Using the unnamed code and r2SCAN, the maximum gap near the Fermi level, change in volume per atom and maximum atomic spin moment were calculated for 15 point defects in crystals that contain oxygen, as listed in the table below.

\begin{tabular}{lrrrrr}
\hline
crystal & crystal structure & defect & max. gap near the Fermi level (eV) & change in volume (\%) & max. spin moment of an atom (μB) \\
\hline
LiVMnO4 & Cmcm & 6.25\% N & 0.67 & -1.499 & 4.00 \\
Ba2LaRuO6 & P-1 & Co-doped, cell of 40 atoms & 0.50 & -1.436 & 1.81 \\
Ga2O3 & C2/m & 8.33\% Ni & 0.86 & -0.664 & 0.88 \\
MgZnO2 & P3m1 & Cu-doped, cell of 48 atoms & 1.17 & -0.039 & 0.62 \\
Li2O & Pnma & P-doped, cell of 48 atoms & 4.09 & 7.874 & 0.40 \\
Ga4GeO8 & C2/m & Hg-doped, cell of 26 atoms & 1.13 & 5.634 & 0.26 \\
InHO2 & Pmn2\_1 & P-doped, cell of 32 atoms & 1.02 & 7.090 & 0.24 \\
Sc2O3 & C2/m & Pb-doped, cell of 30 atoms & 1.55 & 3.183 & 0.19 \\
Ba3SrTa2O9 & P6\_3/m & Cl-doped, cell of 30 atoms & 3.42 & 2.547 & 0.18 \\
AlGa3O6 & R3 & Hg-doped, cell of 40 atoms & 2.84 & 2.685 & 0.18 \\
TiZnO3 & R-3 & Sb-doped, cell of 40 atoms & 3.33 & 1.525 & 0.16 \\
Ta2O5 & Cmmm & 25\% Sn & 2.70 & 2.264 & 0.16 \\
MgSnO3 & R-3 & 12.5\% Al & 3.53 & -1.753 & 0.15 \\
BaSc2Se4O12 & P-1 & Ga-doped, cell of 38 atoms & 4.41 & 0.796 & 0.14 \\
ScVO4 & I4\_1/amd & Hf-doped, cell of 48 atoms & 3.00 & 2.033 & 0.13 \\
\hline
\end{tabular}

In general, where the maximum gap near the Fermi level is larger, the maximum atomic spin moment is smaller, with some exceptions. It does not hold for P-doped Li2O and Ta2O5 with 25% Sn. Here the crystal with the larger maximum gap near the Fermi level, P-doped Li2O (4.09 eV against 2.70 eV), is also the one whose maximum atomic spin moment is larger (0.40 μB against 0.16 μB). Looking at the maximum atomic spin moment, Hf-doped ScVO4 is at the low end of the table with 0.13 μB and LiVMnO4 with 6.25% N at the high end with 4.00 μB.